## Computed electron affinity and mean nearest-neighbour distance in films with (11-20) faces

I ran PBEsol calculations in VASP for 10 films with (11-20) faces. The table gives the resulting electron affinity and mean nearest-neighbour distance for each of them.

```
crystal,crystal structure,film,electron affinity (eV),mean nearest-neighbour distance (Å)
ScAlN2(11-20),P3m1,8.3 Å,2.170,1.902
CaCuP(11-20),P6_3/mmc,8.0 Å,2.903,2.434
KSn2AsBr2(11-20),P-6m2,4.2 Å,3.261,2.858
Mg5TeS4(11-20),R-3m,7.5 Å,3.595,2.484
In2AsP(11-20),P3m1,4.2 Å,3.620,2.512
CdZnS2(11-20),R3m,5.9 Å,3.904,2.325
MgZn3O4(11-20),R3m,4.8 Å,3.928,1.888
AlP(11-20),wurtzite,7.7 Å,4.076,2.325
MgZnCdO3(11-20),P3m1,8.3 Å,4.421,1.960
Al2GaIn2As5(11-20),R3m,6.2 Å,4.845,2.500
```

In this table, mean nearest-neighbour distance and electron affinity are not related in any clear way. Compare Mg5TeS4(11-20) and Al2GaIn2As5(11-20): almost equal in mean nearest-neighbour distance, at 2.484 Å and 2.500 Å, yet far apart in electron affinity, at 3.595 eV and 4.845 eV. Of all entries, Al2GaIn2As5(11-20) has the largest electron affinity, at 4.845 eV, and ScAlN2(11-20) the smallest, at 2.170 eV.